# Overview of minimum direct gaps in crystals of space group R32

The values of minimum direct gaps shown here for 10 crystals of space group R32 come from LDA calculations carried out in GPAW. Structures were not relaxed in these runs but taken from a prior relaxation with PBE. The mean atomic mass depends only on the formula, so it is not an outcome of the calculations.

| crystal | minimum direct gap (eV) | mean atomic mass (u) |
|---|---|---|
| LaYAl2O6 | 4.5 | 37.8 |
| ScAlO3 | 4.3 | 24.0 |
| LuAlO3 | 4.2 | 50.0 |
| LaYSc2O6 | 3.8 | 41.4 |
| LaLuSc2O6 | 3.6 | 50.0 |
| Sr2SiCO6 | 3.3 | 31.1 |
| BaSc2TiO6 | 2.2 | 37.1 |
| GaInO3 | 1.5 | 46.5 |
| ZnSnO3 | 1.0 | 46.4 |
| SrAl2SnO6 | 0.6 | 35.6 |

The minimum direct gap ranges from 0.6 eV for SrAl2SnO6 up to 4.5 eV for LaYAl2O6. We see no consistent pattern between the minimum direct gap and the mean atomic mass among these entries. Taking only the 3 crystals that contain lanthanum, the mean minimum direct gap is 4.0 eV. For the others it is 2.4 eV.